Effective electron mass, band gap and effective hole mass of crystals of space group P-6m2

Below are 12 crystals of space group P-6m2. We calculated their effective electron mass, band gap and effective hole mass with SCAN, using VASP.

```json
[
  {"crystal": "La2AlBiO6", "electron mass (mₑ)": 3.1, "band gap (eV)": 2.55, "hole mass (mₑ)": 1.05},
  {"crystal": "Ba3SeS2", "electron mass (mₑ)": 0.6, "band gap (eV)": 2.46, "hole mass (mₑ)": 1.88},
  {"crystal": "Ca3SeS2", "electron mass (mₑ)": 0.6, "band gap (eV)": 2.32, "hole mass (mₑ)": 0.74},
  {"crystal": "Sc2AlInO6", "electron mass (mₑ)": 0.6, "band gap (eV)": 2.98, "hole mass (mₑ)": 1.41},
  {"crystal": "LuSc2AlO6", "electron mass (mₑ)": 0.6, "band gap (eV)": 3.96, "hole mass (mₑ)": 1.19},
  {"crystal": "Mg3SeS2", "electron mass (mₑ)": 0.5, "band gap (eV)": 2.58, "hole mass (mₑ)": 0.54},
  {"crystal": "La2HS2F", "electron mass (mₑ)": 0.5, "band gap (eV)": 2.43, "hole mass (mₑ)": 1.04},
  {"crystal": "K2Be2SbAs", "electron mass (mₑ)": 0.5, "band gap (eV)": 0.76, "hole mass (mₑ)": 0.31},
  {"crystal": "Na2Be2SbAs", "electron mass (mₑ)": 0.5, "band gap (eV)": 1.00, "hole mass (mₑ)": 0.31},
  {"crystal": "La2HSe2F", "electron mass (mₑ)": 0.4, "band gap (eV)": 2.26, "hole mass (mₑ)": 1.01},
  {"crystal": "Li6AsP", "electron mass (mₑ)": 0.3, "band gap (eV)": 1.04, "hole mass (mₑ)": 0.56},
  {"crystal": "Pb4Se3S", "electron mass (mₑ)": 0.3, "band gap (eV)": 1.33, "hole mass (mₑ)": 0.26}
]
```

The band gap is largest for LuSc2AlO6 (3.96 eV) and smallest for K2Be2SbAs (0.76 eV). As a rule, a larger effective hole mass comes with a larger band gap. There may be exceptions. Not all crystals follow it. La2HS2F has a larger effective hole mass than Mg3SeS2, 1.04 mₑ versus 0.54 mₑ. Its band gap, however, is smaller: 2.43 eV versus 2.58 eV. The mean band gap is 0.93 eV for the 3 crystals that contain arsenic. It is 2.54 eV for the remaining crystals.